This table contains mean nearest-neighbour distance, density and net spin moment per atom of 11 crystals of space group P3m1 that contain oxygen. The values come from PBE calculations run in VASP 6.6.1.

```
crystal     mean nearest-neighbour distance (Å)  density (g/cm³)  net moment per atom (μB)
CuGeO2                                    1.964            5.189                     0.056
MgZn4CuO6                                 1.990            5.024                     0.042
MgCdCo2O4                                 2.007            5.064                     0.755
MnZn5O6                                   2.010            5.239                     0.408
MgMnO2                                    2.014            3.566                     1.250
Zn3Cd2CuO6                                2.030            5.849                     0.057
LaTiFe2O6                                 2.099            5.611                     0.900
ZrHfVO6                                   2.115            7.424                     0.111
LaGdSO2                                   2.466            6.425                     1.400
LaGdSeO2                                  2.489            6.905                     1.400
LaGdTeO2                                  2.515            7.090                     1.400
```

The data show a tendency for mean nearest-neighbour distance to increase with net spin moment per atom: entries with a larger net spin moment per atom mostly have a larger mean nearest-neighbour distance. The tendency does not hold for MgCdCo2O4 compared with Zn3Cd2CuO6. With net spin moment per atom values of 0.755 μB and 0.057 μB, their mean nearest-neighbour distances are 2.007 Å and 2.030 Å, so the mean nearest-neighbour distance of MgCdCo2O4 is smaller. Mean net spin moment per atom: 1.400 μB for the 3 crystals that contain gadolinium, 0.447 μB for the remaining ones.